### Volume per atom and density for crystals of three elements

The volume per atom and density given below for 11 crystals of three elements were obtained from r2SCAN calculations performed with VASP 6.6.1. Unlike the other columns, the mean atomic mass is obtained from the formula alone and not from the calculations.

| crystal | structure | mean atomic mass (u) | volume per atom (Å³) | density (g/cm³) |
|---|---|---|---|---|
| La3Cd2Hg | P-3m1 | 140.4 | 30.06 | 7.8 |
| CsNaAu2 | P4/mmm | 137.5 | 29.29 | 7.8 |
| Mg10Al3Tl | Cm | 37.7 | 21.49 | 2.9 |
| InAuPd | half-Heusler | 139.4 | 20.85 | 11.1 |
| Al3GaP4 | Pmm2 | 34.3 | 19.78 | 2.9 |
| WMoS4 | Cmmm | 68.0 | 18.46 | 6.1 |
| Y3InN4 | C2/m | 54.7 | 14.19 | 6.4 |
| InCuO2 | P6_3/mmc | 52.6 | 13.76 | 6.3 |
| Y2Ru2O7 | Fd-3m | 44.7 | 11.93 | 6.2 |
| Si2GeC3 | P6_3mc | 27.5 | 10.85 | 4.2 |
| TiSi3O8 | Immm | 21.7 | 8.47 | 4.3 |

Crystals with a higher density generally also have a higher mean atomic mass, although the trend is not without exceptions. TiSi3O8 and Mg10Al3Tl provide a counterexample. The density of TiSi3O8 is higher (4.3 g/cm³ against 2.9 g/cm³), but the mean atomic mass of TiSi3O8 is lower (21.7 u against 37.7 u). That Mg10Al3Tl is less dense than TiSi3O8 in spite of its heavier atoms is explained by the room these atoms occupy: the volume per atom of Mg10Al3Tl is 21.49 Å³, against 8.47 Å³. With density defined as mean atomic mass over volume per atom, this is sufficient to reverse the order. The 3 crystals that contain indium have a mean density of 7.9 g/cm³, compared with 5.3 g/cm³ for the remainder.